This table collects calculated band gap, effective electron mass and effective hole mass for 13 crystals that contain niobium, obtained with PBE in CP2K. Before these calculations, the structures were relaxed with a different method, PBEsol. Some of the crystals considered here exist only on paper, and the calculations do not show whether all of them can be made.

```
crystal        structure  band gap (eV)  electron mass (mₑ)  hole mass (mₑ)
Li4TaNb2BiO12         R3            2.0               2.310           2.465
Ta2NbVO10             Pm            1.1               1.697           2.415
Ba3CaNb2O9      P6_3/mmc            3.2               1.004           2.373
ScTaNbAlO8            P2            3.3               2.485           1.845
Ta2NbSbO10          Pmm2            0.8               0.594           1.793
NbGaO4              Cmmm            1.6               0.609           1.760
Li2TaNbO6         P4/mmm            1.6               0.404           1.697
SrLi2TaNbO7       P4/nmm            1.6               0.424           1.596
RbLiTaNbO6           R3m            2.4               0.729           1.564
TaNb2PO10           P4mm            0.4               0.373           1.502
Nb2Sn2Pb4O13        Imm2            1.4               0.331           1.108
NbInGe2O6         P4/mmm            0.8               0.264           1.038
Li2TaNbSe6            R3            0.4               0.625           0.488
```

As a tendency, the effective electron mass increases with the effective hole mass, so crystals with a larger effective hole mass mostly show a larger effective electron mass. An exception is Li2TaNbO6, whose effective hole mass of 1.697 mₑ is larger than that of Li2TaNbSe6 (0.488 mₑ), while its effective electron mass, 0.404 mₑ, is smaller than that of Li2TaNbSe6, 0.625 mₑ.